### Calculated change in volume per atom and distance to the site's neighbours of point defects in crystals that contain gold

The table below lists the change in volume per atom and distance to the site's neighbours of 10 point defects in crystals that contain gold, all calculated with PBEsol in VASP.

```
crystal    crystal structure                                            defect  change in volume (%)  mean distance to neighbours (Å)
Mg2Au3                 P-3m1                                          8.33% Pb                  1.16                           3.0881
In3Ag12Au               Pmmm                                          4.17% Cd                  0.52                           2.9291
AgAu3             Cu3Au type                        Cd-doped, cell of 32 atoms                  0.47                           2.8968
Au                       fcc                        Pt-doped, cell of 27 atoms                 -0.49                           2.8684
Ag3Au               P6_3/mmc                        Pd-doped, cell of 24 atoms                 -0.66                           2.8474
AuPt                  P4/mmm                        Zn-doped, cell of 24 atoms                 -0.78                           2.8226
AuPd                    R-3m  12.5% Pt, +1% biaxial strain in the (0001) plane                 -0.43                           2.8082
InAgAu          half-Heusler                        Sn-doped, cell of 24 atoms                  0.00                           2.7407
AuSn               NiAs type                                          12.5% Ti                 -2.05                           2.7324
AlAuC2N4                C2/m                                             25% B                 -3.03                           1.3424
```

On the whole, the change in volume per atom and the distance to the site's neighbours go up together: a larger change in volume per atom tends to come with a larger distance to the site's neighbours. Sn-doped InAgAu and Pd-doped Ag3Au go the other way. Although the change in volume per atom of Sn-doped InAgAu (0.00 %) is larger than that of Pd-doped Ag3Au (-0.66 %), the distance to the site's neighbours of Sn-doped InAgAu (2.7407 Å) is smaller than that of Pd-doped Ag3Au (2.8474 Å). The largest change in volume per atom in the table belongs to Mg2Au3 with 8.33% Pb (1.16 %), the smallest change in volume per atom to AlAuC2N4 with 25% B (-3.03 %).